### Volume per atom and density of crystals that contain gallium

The values of volume per atom and density in this table are calculated, not measured. They come from SevenNet-0+D3(BJ) runs in SevenNet for 9 crystals that contain gallium. Mean atomic masses are taken from the formulas.

| crystal | structure | volume per atom (Å³) | density (g/cm³) | mean atomic mass (u) |
|---|---|---|---|---|
| GaBP2 | P-4m2 | 15.13 | 3.91 | 35.62 |
| Rb2AlGaO4 | F-43m | 17.38 | 3.96 | 41.45 |
| GaIn3As4 | P-43m | 27.03 | 5.48 | 89.23 |
| GaCuS2 | P-4m2 | 18.33 | 4.47 | 49.35 |
| YGa3N4 | Pm-3m | 11.18 | 6.57 | 44.26 |
| NaGaO2 | Pna2_1 | 13.30 | 3.89 | 31.18 |
| Y3AlGaIn3N8 | Cm | 12.48 | 6.82 | 51.25 |
| GaB5AsN5 | P1 | 12.40 | 3.00 | 22.39 |
| GaP | zinc blende | 20.14 | 4.15 | 50.35 |

The density and the mean atomic mass tend to rise together. Some crystals do not follow this. YGa3N4 and GaP do not fit the tendency. The density is 6.57 g/cm³ for YGa3N4 and 4.15 g/cm³ for GaP. The mean atomic mass is 44.26 u for YGa3N4 and 50.35 u for GaP, so the mean atomic mass of YGa3N4 is lower.

GaP is less dense than YGa3N4 although its atoms are heavier. The reason is volume. Each atom of GaP occupies 20.14 Å³, each atom of YGa3N4 11.18 Å³. Since density is mass over volume per atom, the extra room outweighs the extra mass. Y3AlGaIn3N8 has the highest density in the table, at 6.82 g/cm³. GaB5AsN5 has the lowest, at 3.00 g/cm³.